# Calculated minimum direct gap, effective electron mass and volume per atom of crystals of space group P4/mmm

Calculated values of the minimum direct gap, effective electron mass and volume per atom are reported here for 6 crystals of space group P4/mmm. All calculations were carried out in CP2K at the rev-vdW-DF2 level.

| crystal | minimum direct gap (eV) | electron mass (mₑ) | volume per atom (Å³) |
|---|---|---|---|
| K3BaSe2I | 0.6 | 0.29 | 43.566 |
| K3BaSe2Br | 0.6 | 0.30 | 41.005 |
| K3BaSe2Cl | 0.6 | 0.31 | 39.605 |
| Hf2SeSCl4 | 0.8 | 0.55 | 30.910 |
| HfPbSO2 | 1.5 | 0.18 | 17.364 |
| BaYSe2F | 1.7 | 0.31 | 27.351 |

The largest effective electron mass in the table is found for Hf2SeSCl4 (0.55 mₑ), the smallest for HfPbSO2 (0.18 mₑ). The values show no evident connection between the effective electron mass and the minimum direct gap. A steady fall of the effective electron mass is found down the group in the series K3BaSe2Cl 0.31 mₑ, K3BaSe2Br 0.30 mₑ, K3BaSe2I 0.29 mₑ.

It should be kept in mind that the possibility of making all of these crystals is not shown by such calculations. Some of them exist only on paper.